Debye temperature, mean nearest-neighbour distance, formation energy and Poisson's ratio of crystals that contain yttrium: calculated values

The Debye temperature, mean nearest-neighbour distance, formation energy and Poisson's ratio of 9 crystals that contain yttrium have been calculated with PET-OMat-S, using UPET. The results are collected in the following table.

```
crystal	elastic Debye temperature (K)	mean nearest-neighbour distance (Å)	formation energy (eV/atom)	Poisson's ratio
YPbBi2 (P4/mmm)	124.3	3.43	-0.3388	0.375
YMgGe (P6_3/mmc)	353.2	2.85	-0.5425	0.223
YCoIrSi2 (I-4m2)	444.4	2.50	-0.9611	0.250
YInN2 (Cmmm)	479.5	2.37	-0.7648	0.265
YV3Mn3Ge6 (P6mm)	492.7	2.57	-0.3956	0.210
Y4InN5 (Immm)	539.9	2.42	-1.3741	0.228
YAlN2 (R-3m)	579.8	2.22	-1.3003	0.303
YSc2GaN4 (P1)	624.6	2.14	-1.3658	0.217
YSc4Al2N7 (Cm)	752.4	2.11	-1.6228	0.192
```

Of all entries, YPbBi2 has the highest formation energy, at -0.3388 eV/atom, while YSc4Al2N7 has the lowest, at -1.6228 eV/atom. Where the mean nearest-neighbour distance is larger, the formation energy is mostly higher too. This tendency is not followed by Y4InN5 and YAlN2. Although Y4InN5 has the larger mean nearest-neighbour distance (2.42 Å, compared with 2.22 Å for YAlN2), its formation energy of -1.3741 eV/atom is lower than the -1.3003 eV/atom of YAlN2.